# Crystals of the CdI2 type: band gap and lattice parameter c

Below are the band gap and lattice parameter c of 12 crystals of the CdI2 type, each calculated with r2SCAN+D3(BJ) using VASP.

```
crystal  band gap (eV)  c (Å)
SiO2               7.2   4.51
MgBr2              5.2   6.25
SnO2               2.5   4.51
SnS2               1.8   5.95
SiS2               1.7   5.84
ZrS2               1.2   5.84
PdO2               1.1   4.16
GeS2               1.0   5.86
NbS2               0.0   5.86
SrGe2              0.0   5.13
RuS2               0.0   4.98
PtSe2              0.0   5.21
```

Down the group, the band gap goes up and down rather than steadily: SiS2 1.7 eV, GeS2 1.0 eV, SnS2 1.8 eV. There is no evident trend connecting the band gap with the lattice parameter c in these data. Mean band gap: 3.6 eV for the 3 crystals that contain oxygen, 1.2 eV for all others.